Calculated density of states near the Fermi level and volume per atom for crystals that contain indium

Below are calculated density of states near the Fermi level and volume per atom for 9 crystals that contain indium. Method: rev-vdW-DF2, program: VASP. The mean atomic mass is simply taken from each formula and isn't part of the calculated results.

\begin{tabular}{lrrr}
\hline
crystal & DOS within 0.2 eV of the Fermi level (states/eV per atom) & volume per atom (Å³) & mean atomic mass (u) \\
\hline
InGe2SbO5 (P3m1) & 0.322 & 15.87 & 51.3 \\
InAgSi (I4mm) & 0.433 & 19.52 & 83.6 \\
GaInTe2 (I4cm) & 0.093 & 30.09 & 109.9 \\
Zr2InN (P6\_3/mmc) & 0.413 & 17.36 & 77.8 \\
GaInTeSe2 (Cm) & 0.219 & 26.08 & 94.0 \\
GaInBiN (P3m1) & 0.202 & 23.23 & 101.9 \\
ScInBiI (P-6m2) & 0.628 & 32.53 & 123.9 \\
Ga2In2SbN3 (P3m1) & 0.164 & 17.27 & 66.6 \\
In4Se2SI (Cm) & 0.482 & 29.56 & 97.0 \\
\hline
\end{tabular}

Of all the crystals here, GaInTe2 has the lowest density of states near the Fermi level, 0.093 states/eV per atom, and ScInBiI the highest, 0.628 states/eV per atom. Volume per atom and density of states near the Fermi level don't follow each other in any obvious way here. For the 4 crystals that contain gallium, the density of states near the Fermi level averages 0.170 states/eV per atom. The others average 0.456 states/eV per atom. GaInTe2 and In4Se2SI are close in volume per atom, 30.09 Å³ against 29.56 Å³. In density of states near the Fermi level they sit well apart, 0.093 states/eV per atom against 0.482 states/eV per atom.